**Screening of lead-doped crystals by distance to the site's neighbours, change in volume per atom and substitution energy**

Here are 20 lead-doped crystals with their distance to the site's neighbours, change in volume per atom and substitution energy. Every value was computed with MACE-MPA-0+D3(BJ), and the runs were done in MACE.

```
crystal      crystal structure                                                                defect  mean distance to neighbours (Å)  change in volume (%)  substitution energy (eV)
InAlN2                    P3m1                                            Pb-doped, cell of 36 atoms                           2.2029                 0.996                      1.83
Na3ClO                   Pm-3m                                            Pb-doped, cell of 40 atoms                           2.3700                 3.099                      2.31
Li5NbO5                   C2/m                                            Pb-doped, cell of 33 atoms                           2.4672                 3.026                      3.51
MnAlFe2                   Immm  Pb-doped, +0.75% biaxial strain in the (100) plane, cell of 32 atoms                           2.5685                 1.667                      3.06
CdGeP2                   I-42d                                            Pb-doped, cell of 32 atoms                           2.6065                 2.613                      1.25
Al4AsP3                   Amm2                                            Pb-doped, cell of 32 atoms                           2.6344                 1.971                      2.23
AlGa3As2P2                  Cm                                            Pb-doped, cell of 32 atoms                           2.6464                 2.155                      2.08
GaInSeS                    R3m                                            Pb-doped, cell of 28 atoms                           2.6530                -0.320                      1.00
GaIn3P4                  P-43m                                            Pb-doped, cell of 32 atoms                           2.6686                 2.498                      1.70
In3AgP2Se2               P-4m2                                            Pb-doped, cell of 32 atoms                           2.6788                 1.014                      1.33
LiGaS2                     R3m                                            Pb-doped, cell of 28 atoms                           2.7588                 4.841                      2.43
Al4GaSb2As3               Imm2                                            Pb-doped, cell of 30 atoms                           2.7752                 2.335                      1.35
GaTe                     P-6m2                                            Pb-doped, cell of 32 atoms                           2.8198                 1.567                      0.93
BiSI                      Pnma                                            Pb-doped, cell of 24 atoms                           2.8731                 0.208                      0.06
GaAlSb2                  P-4m2                                            Pb-doped, cell of 32 atoms                           2.8882                 1.841                      0.91
In2TeSe                 P6_3mc                                            Pb-doped, cell of 32 atoms                           2.8991                 0.155                      0.76
InTe                  P6_3/mmc                                            Pb-doped, cell of 32 atoms                           2.9187                 0.227                      0.69
Sb2AsS2                   C2/m                                            Pb-doped, cell of 30 atoms                           2.9318                 1.710                      0.48
BiSbTe2                   P3m1                                            Pb-doped, cell of 36 atoms                           3.0331                 0.510                      0.22
GaAgTe2                  I-42d                                            Pb-doped, cell of 32 atoms                           3.0977                 2.781                      0.70
```

The highest substitution energy belongs to Pb-doped Li5NbO5 and the lowest substitution energy to Pb-doped BiSI, with 3.51 eV and 0.06 eV respectively. Sorting the table by distance to the site's neighbours shows that the substitution energy mostly goes the other way, so a larger distance to the site's neighbours tends to go with a lower substitution energy.

An exception to this trend shows up with Pb-doped LiGaS2 and Pb-doped CdGeP2. Although Pb-doped LiGaS2 has the larger distance to the site's neighbours of the two (2.7588 Å against 2.6065 Å), its substitution energy is higher, at 2.43 eV against 1.25 eV. Pb-doped GaAgTe2 does not follow the tendency either. Its distance to the site's neighbours of 3.0977 Å is larger than the 2.8731 Å of Pb-doped BiSI, while its substitution energy of 0.70 eV is higher than that of Pb-doped BiSI, which is 0.06 eV.

Defect energies are for neutral defects, with atoms exchanged with the pure elements.